For 10 crystals of space group P4/mmm that contain nitrogen I calculated the band gap and lattice parameter a with r2SCAN+rVV10, using VASP, and the following table sets out the results.

```
crystal	band gap (eV)	a (Å)
InAlN2	1.893	3.1162
YMgNO	1.517	3.3434
LuMgNO	1.272	3.2587
ScInN2	1.015	3.2321
LaMgNO	0.578	3.6099
HfTiN2	0.000	3.1075
GaInN2	0.000	3.1660
HfGeN2	0.000	3.1952
ZrHfN2	0.000	3.2105
LaInN2	0.000	3.5761
```

If we sort the table by lattice parameter a, HfTiN2 comes at one end with 3.1075 Å and LaMgNO at the other with 3.6099 Å. If there is a connection between lattice parameter a and band gap in these crystals, the table does not show it clearly. Among the 3 crystals that contain oxygen, the lattice parameter a averages 3.4040 Å. Among the others it averages 3.2291 Å. InAlN2 and HfTiN2 have nearly the same lattice parameter a (3.1162 Å and 3.1075 Å), but their band gap differs clearly: 1.893 eV against 0.000 eV.